The following table gives calculated values of mean nearest-neighbour distance and surface energy for 13 films with (010) faces. The calculations were carried out in UPET at the PET-OMat-S level.

```
crystal,crystal structure,film,mean nearest-neighbour distance (Å),surface energy (J/m²)
W2Mo(010),Fmmm,8.9 Å,2.67,3.1
FeCoNi(010),Imm2,5.3 Å,2.47,2.5
CoPdAs(010),Pnma,3.7 Å,2.39,1.3
YAlGe(010),Cmcm,15.5 Å,2.83,1.2
CaGaPt(010),Pnma,8.8 Å,2.68,0.9
ZrTe(010),Pnma,7.5 Å,2.82,0.8
Al5SbAs2P2(010),Imm2,8.1 Å,2.43,0.7
Ca2AuN(010),Cmcm,9.7 Å,2.52,0.5
SrCaSi(010),Pnma,4.9 Å,2.98,0.5
NaLiS2(010),C2/m,6.9 Å,2.39,0.4
Cu2GeSe3(010),Imm2,11.9 Å,2.38,0.2
CaCl2(010),Pnnm,6.5 Å,2.68,0.2
Mg2ZnHg2Te5(010),Cm,6.8 Å,2.73,0.2
```

At the upper end of the mean nearest-neighbour distance values stands SrCaSi(010) with 2.98 Å, and at the lower end stands Cu2GeSe3(010) with 2.38 Å. In the present set, the mean nearest-neighbour distance varies without any clear dependence on the surface energy.